The table holds calculated minimum direct gaps for 8 crystals of four elements. The method was HSE06@PBE, and the program was GPAW. The atomic positions and cells had already been relaxed with PBE. The mean atomic mass is not a calculated result. It follows from the formula.

| crystal | mean atomic mass (u) | minimum direct gap (eV) |
|---|---|---|
| La2LuYO6 (P3m1) | 63.8 | 6.12 |
| Na2LaLuS4 (C2/m) | 61.0 | 3.51 |
| TaAg2AsO6 (R-3) | 56.8 | 3.16 |
| Sr2ZrHfO6 (P4/mbm) | 54.1 | 5.68 |
| LiNbTeO6 (R3) | 35.9 | 4.16 |
| Y3Al2BN6 (P3m1) | 34.6 | 2.85 |
| Li4SnS3O (Cmc2_1) | 28.7 | 2.75 |
| ZrSi4GeN8 (R3m) | 27.7 | 2.63 |

- La2LuYO6 has the largest minimum direct gap in the table, 6.12 eV. The smallest minimum direct gap belongs to ZrSi4GeN8, with 2.63 eV.
- There is a trend. A higher mean atomic mass tends to go with a larger minimum direct gap.
- The trend fails for Na2LaLuS4 and Sr2ZrHfO6. Their mean atomic mass values are 61.0 u and 54.1 u. Their minimum direct gap values are 3.51 eV and 5.68 eV. The minimum direct gap of Na2LaLuS4 is smaller, although its mean atomic mass is higher.
- Likewise, TaAg2AsO6 does not follow the trend when set beside LiNbTeO6. It has a higher mean atomic mass (56.8 u against 35.9 u). Yet its minimum direct gap is smaller (3.16 eV against 4.16 eV).
- On average, the minimum direct gap is 4.37 eV for the crystals that contain oxygen, of which there are 5. It is 3.00 eV for the rest.